Densities, computed for crystals that contain gold

Values of densities for 18 crystals that contain gold are given below. They were computed with MACE 0.3.16 using MACE-MPA-0. Mean atomic masses are obtained from the formulas and are independent of the calculations.

| crystal | structure | density (g/cm³) | mean atomic mass (u) |
|---|---|---|---|
| Ca2GaAuO4 | P4/mmm | 6.3 | 51.36 |
| AlAuO2 | P3m1 | 7.8 | 63.99 |
| AlAuO2 | R-3m | 9.2 | 63.99 |
| AuSn2BiO6 | Pmm2 | 8.4 | 73.94 |
| La3AgAu2O6 | C2/m | 7.1 | 84.54 |
| La2AuPdSi4 | Amm2 | 7.0 | 86.69 |
| AlCu2Au | Heusler | 10.3 | 87.76 |
| Zr2InCoAu | Cmmm | 9.6 | 110.63 |
| Cs3AuGe4 | Pmmn | 4.9 | 110.78 |
| GaAuTeSe | P4/mmm | 8.5 | 118.32 |
| ScAuSn | half-Heusler | 8.6 | 120.21 |
| TiAu | P4/nmm | 12.1 | 122.42 |
| Ag2AuSn | Amm2 | 11.3 | 132.85 |
| AuRhSn2 | P-3m1 | 10.5 | 134.32 |
| NiAu3 | Cu3Au type | 16.5 | 162.40 |
| TbInAu2 | Heusler | 12.8 | 166.92 |
| AuPdPt2 | Pmm2 | 17.7 | 173.39 |
| Au2SnBi | P-6m2 | 11.9 | 180.41 |

The data show a general tendency for mean atomic mass to increase as density increases. One exception: density is 9.2 g/cm³ for AlAuO2 (R-3m) and 4.9 g/cm³ for Cs3AuGe4, while mean atomic mass is 63.99 u for AlAuO2 (R-3m) and 110.78 u for Cs3AuGe4, so the mean atomic mass of AlAuO2 (R-3m) is lower despite its higher density. Cs3AuGe4 has heavier atoms than AlAuO2 (R-3m) but is still less dense, because each atom occupies more space, 37.87 Å³ compared with 11.53 Å³.